Crystals of space group Pnma with their computed volume per atom and density

Listed are 15 crystals of space group Pnma together with their volume per atom and density. The numbers come from calculations with PET-MAD-S 1.6, run in UPET. Keep in mind that the mean atomic mass is simply worked out from the formula and is not an output of the calculations.

| crystal | volume per atom (Å³) | density (g/cm³) | mean atomic mass (u) |
|---|---|---|---|
| Ca2In | 32.0 | 3.4 | 65.0 |
| CaF2 | 12.3 | 3.5 | 26.0 |
| KSn3P3 | 29.3 | 4.0 | 69.7 |
| MgCuP | 14.7 | 4.5 | 39.6 |
| TiB | 10.6 | 4.6 | 29.3 |
| Ba2CdS3 | 28.4 | 4.7 | 80.5 |
| SrF2 | 14.8 | 4.7 | 41.9 |
| BaF2 | 17.9 | 5.4 | 58.4 |
| ZrSi | 17.7 | 5.6 | 59.7 |
| CaAgSb | 25.0 | 6.0 | 89.9 |
| BiSI | 32.5 | 6.3 | 122.6 |
| ZrNiGe | 15.6 | 7.9 | 74.2 |
| BaPb2 | 38.4 | 7.9 | 183.9 |
| ZrPtSi | 16.4 | 10.6 | 104.8 |
| TaFeP | 12.5 | 11.9 | 89.3 |

Of all entries, BaPb2 has the largest volume per atom (38.4 Å³) and TiB has the smallest volume per atom (10.6 Å³). Looking down the table, you will see that a higher mean atomic mass mostly comes with a larger volume per atom, although not in every case. There are exceptions, Ca2In among them. Its volume per atom (32.0 Å³) is larger than that of ZrPtSi (16.4 Å³), while its mean atomic mass (65.0 u) is lower than that of ZrPtSi (104.8 u). A further case is BaF2 compared with TaFeP: BaF2 has a larger volume per atom, 17.9 Å³ against 12.5 Å³, but a mean atomic mass that is lower, 58.4 u against 89.3 u. CaF2 and TaFeP have nearly the same volume per atom (12.3 Å³ and 12.5 Å³), but their mean atomic masses differ clearly: 26.0 u against 89.3 u.